Current results on formation energy and mean nearest-neighbour distance for crystals of space group C2

The table below lists the formation energy and mean nearest-neighbour distance I have calculated so far for 10 crystals of space group C2, using WC in SIESTA. The mean atomic mass in the table is not a calculated result. It follows directly from the formula of each crystal. Whether all of these crystals can actually be made is not shown by calculations like these, and some of them exist only on paper.

\begin{tabular}{lrrr}
\hline
crystal & mean atomic mass (u) & formation energy (eV/atom) & mean nearest-neighbour distance (Å) \\
\hline
Al3GaFe2 & 43.7 & -0.272 & 2.493 \\
TaNb3Ge2Se2 & 95.4 & -0.481 & 2.620 \\
Al3GaRu2 & 58.8 & -0.623 & 2.572 \\
Ge3Se2O4 & 48.9 & -0.939 & 1.918 \\
Cu4SiCO6 & 32.5 & -0.975 & 1.604 \\
Si3Se2O4 & 34.0 & -1.795 & 1.778 \\
ScInGe2O7 & 37.9 & -2.166 & 1.838 \\
SiO2 & 20.0 & -2.741 & 1.632 \\
Li2TaNbO6 & 38.4 & -2.790 & 1.985 \\
MgSc4HfIn2O12 & 40.2 & -2.891 & 2.000 \\
\hline
\end{tabular}

Of the crystals in the table, TaNb3Ge2Se2 has the largest mean nearest-neighbour distance (2.620 Å) and Cu4SiCO6 the smallest mean nearest-neighbour distance (1.604 Å). Broadly, a crystal with a larger mean nearest-neighbour distance also has a higher mean atomic mass in these results. I note an exception in MgSc4HfIn2O12 compared with Ge3Se2O4: its mean nearest-neighbour distance is larger (2.000 Å versus 1.918 Å), while its mean atomic mass is lower (40.2 u versus 48.9 u).